Calculated minimum direct gap and effective electron mass for crystals that contain tellurium

For 15 crystals that contain tellurium I have put together the minimum direct gap and effective electron mass below. None of these numbers are measured. They come from rev-vdW-DF2 calculations run in Quantum ESPRESSO. The mean atomic mass is fixed by the formula, so it is not something the calculations produced.

```
crystal              minimum direct gap (eV)  electron mass (mₑ)  mean atomic mass (u)
Pb8Te3Se4S (Pm)                          0.3                0.13                   149
Ge4TeSe3 (P4mm)                          0.5                0.20                    82
Ge2Bi2Te5 (P-3m1)                        0.6                0.13                   133
Ge4SnTe4S (R3m)                          0.6                0.26                    95
Na4SrTe2F2 (P4/mmm)                      0.7                0.38                    53
Bi6Te3Se4S2 (P-1)                        0.7                0.13                   134
Ga4TeSe2S (Cm)                           0.8                0.18                    75
Pb4TeSe2S (Cm)                           0.9                0.16                   143
W3MoTe8 (P-6m2)                          0.9                0.49                   139
Y2Ge2Te5 (P-3m1)                         0.9                0.20                   107
W2Te3Se (C2/m)                           0.9                0.45                   138
MoTeSe (P6_3mc)                          1.2                0.53                   101
TeI4 (I4_1/amd)                          1.4                1.09                   127
TeBr4 (I4_1/amd)                         2.2                0.80                    89
CdMoTeO6 (P-42_1m)                       3.2                1.55                    48
```

If you separate out the 3 crystals that contain molybdenum, their mean effective electron mass is 0.86 mₑ, compared with 0.34 mₑ for the rest. On the whole, the minimum direct gap goes up with the effective electron mass: where the effective electron mass is larger, the minimum direct gap is mostly larger too. Compare Ge4SnTe4S with Pb4TeSe2S: the effective electron mass is 0.26 mₑ for Ge4SnTe4S and 0.16 mₑ for Pb4TeSe2S, so Ge4SnTe4S has the larger effective electron mass. Even so, its minimum direct gap of 0.6 eV is smaller than the 0.9 eV of Pb4TeSe2S.